# Calculated mean nearest-neighbour distance and surface energy for films that contain aluminium

We ran EAM calculations in LAMMPS 22 Jul 2025 for 13 films that contain aluminium, and the table gives their mean nearest-neighbour distance and surface energy.

```
crystal        crystal structure    film  mean nearest-neighbour distance (Å)  surface energy (J/m²)
Al3Ni2(0001)               P-3m1  14.6 Å                                 2.43                   1.36
AlNi(110)              CsCl type   8.0 Å                                 2.44                   1.88
Al3Cu2(0001)               P-3m1  10.0 Å                                 2.45                   0.99
Al2Ni(11-20)               P-3m1  11.1 Å                                 2.46                   1.42
Al3Co(11-20)                R-3m   7.0 Å                                 2.50                   1.84
AlNiCu(11-20)               P3m1   4.0 Å                                 2.52                   1.62
Al6Cu(100)                  C2/m   5.6 Å                                 2.61                   0.96
TiAl2Cu(100)                Imm2   5.5 Å                                 2.68                   1.36
Al3Ag(001)                  P2/c  12.1 Å                                 2.81                   0.95
Al5Ag(100)                  C2/m   7.0 Å                                 2.81                   0.98
TiAl(110)                 P4/mmm  17.9 Å                                 2.81                   1.18
MgAl(001)                   P2/m  15.1 Å                                 2.87                   0.62
MgAl2(010)                  Cmmm  18.9 Å                                 2.88                   0.72
```

For the surface energy, the two ends of the table are MgAl(001) at 0.62 J/m² and AlNi(110) at 1.88 J/m². There is a tendency for the mean nearest-neighbour distance to be smaller in crystals whose surface energy is higher.

An exception appears with Al3Co(11-20) (surface energy 1.84 J/m², mean nearest-neighbour distance 2.50 Å) and Al3Ni2(0001) (surface energy 1.36 J/m², mean nearest-neighbour distance 2.43 Å): the crystal with the higher surface energy, Al3Co(11-20), has the larger mean nearest-neighbour distance. AlNiCu(11-20) and Al3Cu2(0001) also go against the tendency. The surface energy of AlNiCu(11-20) is higher, at 1.62 J/m² compared with 0.99 J/m² for Al3Cu2(0001), but its mean nearest-neighbour distance is larger, with 2.52 Å against 2.45 Å.